Crystals that contain titanium and their calculated densities of states near the Fermi level

Below are the densities of states near the Fermi level of 11 crystals that contain titanium. They were calculated with r2SCAN. The program was the unnamed code. All structures had already been relaxed with rVV10. This is a different method from the one used for the values. The mean atomic mass is not a result of the calculations. It follows from the formula of each crystal.

| crystal | structure | mean atomic mass (u) | DOS within 0.2 eV of the Fermi level (states/eV per atom) |
|---|---|---|---|
| Ti3GeSnC3 | P3m1 | 46.37 | 0.523 |
| MgTiSnTe4 | R3m | 100.18 | 0.448 |
| Ti2PbBiO6 | R3 | 60.79 | 0.328 |
| TiHgSnTe4 | R3m | 125.37 | 0.455 |
| TiSnSe4 | P2/m | 80.41 | 0.269 |
| TiCrBr2O2 | Pmm2 | 48.61 | 0.487 |
| TiSnPb2S6 | Pmm2 | 77.33 | 0.073 |
| TiSi2SnC2 | P3m1 | 41.13 | 0.425 |
| TiSnPb2S6 | Pm | 77.33 | 0.087 |
| TiCdSnTe4 | R3m | 112.77 | 0.444 |
| TiGeSnC | R3m | 62.80 | 0.617 |

No crystal in the table has a density of states near the Fermi level above that of TiGeSnC, which is 0.617 states/eV per atom. None has a density of states near the Fermi level below that of TiSnPb2S6 (Pmm2), which is 0.073 states/eV per atom. No clear link between the mean atomic mass and the density of states near the Fermi level appears in this table. Of the crystals in the table, 3 contain lead. For these, the density of states near the Fermi level averages 0.163 states/eV per atom. For the rest, it averages 0.459 states/eV per atom.